The band gaps were calculated for 6 crystals that contain germanium. The method is TPSS. The program is VASP. Relaxation of the structures was done earlier, with r2SCAN+rVV10. The mean atomic mass is not a calculated result. It follows from the formula.

| crystal | structure | band gap (eV) | mean atomic mass (u) |
|---|---|---|---|
| GeS | Pnma | 1.2 | 52.34 |
| GeSe | Pnma | 0.9 | 75.80 |
| GeSnSe2 | Pmc2_1 | 0.7 | 87.32 |
| GeSnSe2 | Pmn2_1 | 0.6 | 87.32 |
| GeTe | Pnma | 0.5 | 100.11 |
| GeSb2Te3Se | Pm | 0.2 | 111.13 |

The mean atomic mass and the band gap tend to move in opposite directions. A higher mean atomic mass mostly goes with a smaller band gap. The band gap is largest for GeS (1.2 eV) and smallest for GeSb2Te3Se (0.2 eV). Consider GeS 1.2 eV, GeSe 0.9 eV, GeTe 0.5 eV. One element goes down a group from each crystal to the next. The band gap falls every time.